# Comparison of substitution energy and change in volume per atom across point defects in crystals that contain aluminium

Calculations with PBEsol in VASP gave the substitution energy and change in volume per atom of the 13 point defects in crystals that contain aluminium shown below.

| crystal | crystal structure | defect | substitution energy (eV) | change in volume (%) |
|---|---|---|---|---|
| Al2GaInN4 | P-42m | Hg-doped, cell of 32 atoms | 6.225 | 2.89 |
| Al2GaInO6 | Cm | Ge-doped, cell of 30 atoms | 4.833 | 2.36 |
| Al4GaP5 | R3m | Si-doped, cell of 30 atoms | 2.405 | 0.79 |
| TiNbAl2Ru4 | P4/mmm | Zn-doped, cell of 32 atoms | 1.736 | −0.03 |
| Zr2AlC | P6_3/mmc | B-doped, cell of 32 atoms | 1.361 | 0.83 |
| Al2O3 | R-3c | Er-doped, cell of 40 atoms | 1.221 | 3.70 |
| Ti2Al2RhRu3 | P4/mmm | Au-doped, cell of 32 atoms | 1.047 | 1.01 |
| InAlSb2 | R3m | Ge-doped, +0.75% biaxial strain in the (0001) plane, cell of 28 atoms | 0.993 | 0.15 |
| Al2CuIr | P6_3mc | Co-doped, cell of 32 atoms | 0.874 | −1.24 |
| Al3Cu2 | I4/mmm | Cd-doped, cell of 25 atoms | 0.626 | 1.45 |
| SrAl4 | I4/mmm | Ba-doped, cell of 25 atoms | −0.067 | 1.16 |
| Al2Bi2Te3 | R-3m | Br-doped, cell of 28 atoms | −0.642 | 0.68 |
| MnAl6 | Cmcm | Ru-doped, cell of 28 atoms | −1.069 | 0.89 |

The data give no clear trend of substitution energy with change in volume per atom. At the two ends of the range in change in volume per atom stand Er-doped Al2O3, with 3.70 %, and Co-doped Al2CuIr, with −1.24 %. Crystals that contain gallium, 3 in number, show a mean change in volume per atom of 2.01 %, while the others show 0.86 %. The defects carry no charge. Atoms removed or added are exchanged with the pure elements.